The values in the following table are bulk modulus and net spin moment per atom for 9 crystals of three elements, all computed with BEEF-vdW in VASP.

| crystal | bulk modulus (GPa) | net moment per atom (μB) |
|---|---|---|
| TiCr3N4 (Pm-3m) | 232.61 | 0.996 |
| FeCo2Pb (Heusler) | 128.10 | 1.458 |
| ZnFeCo2 (Heusler) | 163.46 | 1.251 |
| InFeCo2 (Heusler) | 149.96 | 1.286 |
| GaFeCo2 (Heusler) | 182.80 | 1.256 |
| Fe2CoSn (F-43m) | 148.28 | 1.409 |
| Ti3CrN4 (Pm-3m) | 259.81 | 0.301 |
| Fe2CoPb (F-43m) | 118.93 | 1.514 |
| Fe2CoGe (F-43m) | 184.83 | 1.293 |

Crystals with a higher bulk modulus tend to have a smaller net spin moment per atom, though not in every case. For Fe2CoGe and ZnFeCo2 the order is different: Fe2CoGe has the higher bulk modulus (184.83 GPa versus 163.46 GPa), while its net spin moment per atom (1.293 μB) is larger than that of ZnFeCo2 (1.251 μB).